**Lattice parameter a and density of crystals of the Cu3Au type**

For 8 crystals of the Cu3Au type, the table gives the lattice parameter a and density. The calculations used SevenNet-0 as implemented in SevenNet 0.13.0. The mean atomic mass needs no calculation. It follows from the formula.

```
crystal  a (Å)  mean atomic mass (u)  density (g/cm³)
SrBi3    5.072                 178.6              9.1
LaPb3    4.977                 190.1             10.2
CaPb3    4.954                 165.4              9.0
InAu3    4.240                 176.4             15.4
CuAu3    4.051                 163.6             16.3
Ti3Cu    3.973                  51.8              5.5
Al3Cu    3.917                  36.1              4.0
Co3Au    3.711                  93.4             12.1
```

The largest lattice parameter a in the table is that of SrBi3, 5.072 Å. The smallest is that of Co3Au, 3.711 Å. The mean atomic mass and the lattice parameter a tend to rise together. An exception is LaPb3. Its mean atomic mass is higher than that of SrBi3 (190.1 u against 178.6 u), but its lattice parameter a is smaller: 4.977 Å against 5.072 Å. For the 3 crystals that contain copper, the mean lattice parameter a is 3.980 Å, against 4.591 Å for the rest.